This table lists the lattice parameter c, volume per atom and formation energy of 8 crystals of space group Cmm2 that contain oxygen, calculated with SevenNet-0 in SevenNet. Unlike the other columns, the mean atomic mass is obtained from the formula alone.

| crystal | c (Å) | volume per atom (Å³) | mean atomic mass (u) | formation energy (eV/atom) |
|---|---|---|---|---|
| Ca2Eu2As2O | 6.6356 | 24.51 | 79 | -1.71 |
| CuSn2O3 | 4.8641 | 17.89 | 58 | -1.05 |
| TiGeSn2O8 | 6.2063 | 11.39 | 40 | -2.00 |
| ZrHfTi2O8 | 6.2413 | 11.85 | 41 | -3.24 |
| ZrTi2GeO8 | 6.1049 | 11.13 | 32 | -2.73 |
| HfSiSn2O8 | 6.2366 | 11.37 | 48 | -2.32 |
| ZrTi2TaO8 | 6.1731 | 11.76 | 41 | -3.06 |
| HfGeSn2O8 | 6.3373 | 11.88 | 51 | -2.12 |

Within the table, the volume per atom is largest for Ca2Eu2As2O, at 24.51 Å³, and smallest for ZrTi2GeO8, at 11.13 Å³. Across the table, the volume per atom mostly rises with the mean atomic mass, though not in every case. One case that departs from this is HfSiSn2O8, whose mean atomic mass of 48 u exceeds the 41 u of ZrHfTi2O8, while its volume per atom of 11.37 Å³ is smaller than the 11.85 Å³ of ZrHfTi2O8. Of the crystals listed, 4 contain titanium. Their mean volume per atom is 11.53 Å³, against 16.41 Å³ for the remainder.